### Volume per atom, effective hole mass, band gap and lattice parameter b across crystals of space group Pm that contain sulfur

The table lists 14 crystals of space group Pm that contain sulfur with their volume per atom, effective hole mass, band gap and lattice parameter b. All values come from rev-vdW-DF2 calculations run in CP2K.

```
crystal       volume per atom (Å³)  hole mass (mₑ)  band gap (eV)   b (Å)
LiAuH2S2                    16.214             0.4           0.69  4.2730
ZnCd4HgS6                   24.990             0.2           0.62  4.1247
Ge4Se3S                     23.661             0.5           0.87  3.8790
Sn2Se3S                     25.980             0.6           0.37  3.8717
SnSeS                       25.331             0.6           0.46  3.8372
WMo3Te3Se3S2                22.208             1.1           0.59  3.3812
W3MoTe4S4                   22.231             1.1           0.37  3.3707
W3MoTe3SeS4                 21.541             1.1           0.57  3.3381
W3MoTe2Se2S4                20.811             1.0           0.65  3.3063
Mo4TeSe3S4                  20.271             1.0           0.75  3.2857
WMo3TeSe3S4                 20.155             1.0           0.75  3.2777
MoSeS                       19.629             0.9           0.79  3.2563
WSeS                        19.574             0.8           0.94  3.2431
W2Mo2SeS7                   18.483             0.8           0.87  3.1991
```

Now compare the band gap with the volume per atom. Crystals whose band gap is larger mostly have a smaller volume per atom. This is a tendency, not a strict rule. Compare Ge4Se3S with LiAuH2S2. The band gap is 0.87 eV for Ge4Se3S and 0.69 eV for LiAuH2S2. The volume per atom is 23.661 Å³ for Ge4Se3S and 16.214 Å³ for LiAuH2S2. So here the trend breaks, since the volume per atom of Ge4Se3S is larger.